Each of the 9 point defects in crystals that contain lead in the table was calculated with PBEsol using VASP 6.6.1, and the columns give their distance to the site's neighbours and density of states near the Fermi level.

| crystal | crystal structure | defect | mean distance to neighbours (Å) | DOS within 0.4 eV of the Fermi level (states/eV per atom) |
|---|---|---|---|---|
| CaPbH4 | Pmn2_1 | La-doped, cell of 24 atoms | 2.4230 | 0.1 |
| TiNbPb2O6 | P4/mmm | 8.33% N | 1.9605 | 0.2 |
| BaFe2PbO6 | P4/mmm | 8.33% F | 2.1732 | 0.3 |
| GePb | zinc blende | 25% Al | 2.5164 | 0.3 |
| GePb2C | R3m | 25% N | 2.3968 | 0.3 |
| NaPb3 | Cu3Au type | 8.33% In | 3.4017 | 0.5 |
| Zr5Pb3 | P6_3/mcm | Sn-doped, cell of 32 atoms | 3.0813 | 0.7 |
| La4Pb3 | I-43d | Ga-doped, cell of 28 atoms | 3.3045 | 0.8 |
| Zr4AlPb | P-6m2 | Sc-doped, cell of 36 atoms | 3.0945 | 0.8 |

The largest distance to the site's neighbours in the table belongs to NaPb3 with 8.33% In (3.4017 Å), the smallest to TiNbPb2O6 with 8.33% N (1.9605 Å). Crystals with a larger distance to the site's neighbours tend to have a higher density of states near the Fermi level as well, although the trend is not without exceptions. La-doped CaPbH4 and BaFe2PbO6 with 8.33% F go against this trend. La-doped CaPbH4 has the larger distance to the site's neighbours of the two (2.4230 Å against 2.1732 Å), yet its density of states near the Fermi level, 0.1 states/eV per atom, is lower than that of BaFe2PbO6 with 8.33% F, 0.3 states/eV per atom.